# Crystals that contain carbon: densities of states near the Fermi level

Calculated with PBEsol+SOC in VASP 6.6.1: densities of states near the Fermi level for 12 crystals that contain carbon. Geometries come from an earlier relaxation with r2SCAN. Mean atomic mass is taken from the formula alone.

| crystal | structure | DOS within 0.2 eV of the Fermi level (states/eV per atom) | mean atomic mass (u) |
|---|---|---|---|
| TiMoSiC3 | P3m1 | 0.445 | 34.66 |
| TiCrSiC3 | P3m1 | 0.397 | 27.33 |
| TiWSiC3 | P3m1 | 0.391 | 49.30 |
| TaMoCN | R3m | 0.362 | 75.73 |
| ZrNbCN | R3m | 0.337 | 52.54 |
| ZrNbC2 | P4/mmm | 0.322 | 52.04 |
| ZrTiCN | R3m | 0.312 | 41.28 |
| ZrTaCN | R3m | 0.305 | 74.55 |
| HfTaCN | R3m | 0.297 | 96.36 |
| Ta3C2 | R-3m | 0.295 | 113.37 |
| TaNbCN | R3m | 0.287 | 74.97 |
| ZrHfCN | R3m | 0.248 | 73.93 |

Of all entries, TiMoSiC3 has the highest density of states near the Fermi level, 0.445 states/eV per atom, and ZrHfCN the lowest density of states near the Fermi level, 0.248 states/eV per atom. Crystals with a higher density of states near the Fermi level mostly have a lower mean atomic mass, with some exceptions. One exception: the density of states near the Fermi level of TaMoCN is higher than that of ZrTiCN, 0.362 states/eV per atom against 0.312 states/eV per atom, yet its mean atomic mass, 75.73 u, is higher than 41.28 u.